### Calculated values of surface energy and density of states near the Fermi level across films with (111) faces

This data set lists the surface energy and density of states near the Fermi level of 11 films with (111) faces, all calculated with PBE in CP2K.

| crystal | crystal structure | film | surface energy (J/m²) | DOS within 0.2 eV of the Fermi level (states/eV per atom) |
|---|---|---|---|---|
| Cs2TaCl6(111) | Fm-3m | 12.3 Å | 0.1 | 1.04 |
| K2WCl6(111) | Fm-3m | 17.3 Å | 0.1 | 1.29 |
| FePd3(111) | Cu3Au type | 4.5 Å | 0.4 | 1.04 |
| La3Ga(111) | Cu3Au type | 5.7 Å | 0.7 | 1.21 |
| Pd(111) | fcc | 15.9 Å | 1.3 | 2.26 |
| Pt(111) | fcc | 4.6 Å | 1.6 | 2.30 |
| Zr3Al(111) | Cu3Au type | 5.1 Å | 1.7 | 1.96 |
| Ti(111) | fcc | 9.5 Å | 1.8 | 2.00 |
| Ir2P(111) | antifluorite | 6.5 Å | 1.9 | 0.52 |
| TaRu3(111) | Cu3Au type | 6.7 Å | 2.4 | 1.23 |
| TaCo3(111) | Cu3Au type | 8.4 Å | 2.9 | 1.61 |

In this table, the density of states near the Fermi level and the surface energy show no clear relation to each other. The density of states near the Fermi level hardly separates La3Ga(111) (1.21 states/eV per atom) from TaRu3(111) (1.23 states/eV per atom), while the surface energy does: 0.7 J/m² against 2.4 J/m².